Using r2SCAN in the unnamed plane-wave code, we calculated the formation energy, density and mean nearest-neighbour distance of 10 crystals that contain rhenium, and the results are collected in the table below.

| crystal | structure | formation energy (eV/atom) | density (g/cm³) | mean nearest-neighbour distance (Å) |
|---|---|---|---|---|
| CaReF6 | R-3m | -2.9678 | 5.6 | 2.028 |
| ReO3 | P6_322 | -1.6847 | 8.6 | 1.888 |
| Re3WTe4S4 | R3m | -0.4840 | 8.7 | 2.495 |
| Mn3Al2Re | Amm2 | -0.0578 | 9.3 | 2.447 |
| Ga2Re | P6_3/mmc | 0.3095 | 11.3 | 2.493 |
| ZrTi3Re8 | P3m1 | -0.2910 | 14.5 | 2.690 |
| ScTa3Re2 | Imm2 | -0.2353 | 14.8 | 2.787 |
| AgRe2 | Cmmm | 0.6633 | 17.5 | 2.696 |
| Re3P | I-42m | -0.0553 | 17.6 | 2.416 |
| Re2C | P6_3/mmc | -0.1240 | 18.5 | 2.156 |

Of all the crystals here, AgRe2 has the highest formation energy, at 0.6633 eV/atom, and CaReF6 the lowest formation energy, at -2.9678 eV/atom. The formation energy and the density move together for most of these crystals, a higher formation energy generally coming with a higher density. The trend is not without exceptions. The formation energy of Ga2Re is higher than that of Re2C, 0.3095 eV/atom compared with -0.1240 eV/atom, but the density of Ga2Re is lower: 11.3 g/cm³ against 18.5 g/cm³.